**Calculated volume per atom and density of crystals that contain phosphorus**

The table lists the calculated volume per atom and density of 8 crystals that contain phosphorus, obtained with rev-vdW-DF2 in CP2K. Unlike the other quantities, the mean atomic mass is taken from the formula rather than calculated.

```
crystal     structure  volume per atom (Å³)  mean atomic mass (u)  density (g/cm³)
In3As2P         I-4m2                 28.58                 87.55              5.1
LaP         rock salt                 27.61                 84.94              5.1
GaIn5As3P3       P3m1                 27.09                 80.13              4.9
AlInSbP          P3m1                 27.94                 73.63              4.4
Ga5As3P2          R3m                 22.53                 63.53              4.7
YP          rock salt                 22.61                 59.94              4.4
ScP         rock salt                 18.57                 37.97              3.4
BP           wurtzite                 11.76                 20.89              3.0
```

Crystals with a larger volume per atom generally have a higher mean atomic mass. Although the volume per atom of AlInSbP is larger than that of LaP (27.94 Å³ against 27.61 Å³), its mean atomic mass is lower (73.63 u against 84.94 u). The volume per atom ranges from 11.76 Å³ for BP to 28.58 Å³ for In3As2P.